Below are 19 crystals of three elements with their volume per atom, elastic constant C44, elastic constant C12 and shear modulus. All values were calculated with PBEsol using Quantum ESPRESSO.

\begin{tabular}{lrrrrr}
\hline
crystal & structure & volume per atom (Å³) & C44 (GPa) & C12 (GPa) & shear modulus (GPa) \\
\hline
MgB2C2 & P-3m1 & 7.342 & 116.5 & 56.26 & 182.83 \\
GaBAs2 & P-4m2 & 17.779 & 80.2 & 29.19 & 67.15 \\
ZrPtSi & half-Heusler & 18.605 & 78.8 & 132.76 & 67.88 \\
ZrZnCu2 & Heusler & 14.266 & 68.1 & 125.24 & 48.14 \\
TaTlPt & half-Heusler & 20.294 & 65.2 & 139.60 & 57.66 \\
HfAlNi2 & Heusler & 13.644 & 55.0 & 143.53 & 51.12 \\
ZrV2Co2 & I4/mmm & 14.251 & 51.2 & 141.46 & 45.14 \\
Ga3P2N & P3m1 & 17.085 & 49.9 & 66.23 & 52.34 \\
Ga2CdS4 & spinel & 19.845 & 48.5 & 75.50 & 26.97 \\
Mg3ZnSe4 & P4/mmm & 19.740 & 43.0 & 39.33 & 44.39 \\
LiBeAs & P4/nmm & 14.141 & 35.8 & 6.03 & 36.86 \\
InTlS2 & R-3m & 23.379 & 27.2 & 38.62 & 25.37 \\
Ba2NCl & R-3m & 26.957 & 23.8 & 30.86 & 20.56 \\
InAgSe2 & R-3m & 21.640 & 13.4 & 55.86 & 19.65 \\
Ba3GeSe4 & Pm-3m & 32.589 & 13.3 & 13.81 & 22.05 \\
Mg2TeS & P3m1 & 27.480 & 10.7 & 35.69 & 13.30 \\
Ag2SiF6 & Fm-3m & 12.437 & 9.3 & 37.98 & 8.72 \\
AlCuIr & half-Heusler & 14.888 & 7.4 & 166.19 & 8.53 \\
LiCdCl3 & cubic perovskite & 26.820 & 6.8 & 20.43 & 11.50 \\
\hline
\end{tabular}

The shear modulus and the elastic constant C44 broadly move together: crystals with a higher shear modulus generally have a higher elastic constant C44. Ga3P2N and ZrZnCu2 run against this: Ga3P2N has the higher shear modulus (52.34 GPa against 48.14 GPa), yet its elastic constant C44 is lower, 49.9 GPa against 68.1 GPa. MgB2C2 has the highest elastic constant C44 (116.5 GPa), while LiCdCl3 has the lowest elastic constant C44 (6.8 GPa). Averaged over the 3 crystals that contain zirconium, the elastic constant C44 is 66.0 GPa. The remaining crystals average 37.9 GPa.